The electron affinity and ionisation energy of 9 films with (11-20) faces that contain tin were calculated with r2SCAN by means of the unnamed code. The values are reported in the table below.

| crystal | crystal structure | film | electron affinity (eV) | ionisation energy (eV) |
|---|---|---|---|---|
| Si2GeSn(11-20) | P3m1 | 8.1 Å, H-capped | 3.21 | 4.86 |
| SnPbSe2(11-20) | R-3m | 17.3 Å | 3.73 | 4.52 |
| Li2SnN2(11-20) | P-3m1 | 4.9 Å | 3.65 | 4.42 |
| SrCdSnH2(11-20) | P3m1 | 11.9 Å | 3.76 | 4.29 |
| GeSnSeS(11-20) | R3m | 4.0 Å | 3.67 | 5.04 |
| NaSnP(11-20) | P6_3mc | 3.9 Å | 2.98 | 3.94 |
| Sn2SeS(11-20) | R-3m | 4.2 Å | 3.54 | 5.05 |
| SiGe3Sn2(11-20) | P3m1 | 4.2 Å, H-capped | 3.05 | 5.08 |
| SiSn2C(11-20) | R3m | 3.8 Å | 4.07 | 4.61 |

For these crystals, knowledge of the electron affinity gives no clear indication of the ionisation energy. Averaged over the 3 crystals that contain germanium, the ionisation energy amounts to 4.99 eV. For the rest of the table the corresponding mean is 4.47 eV.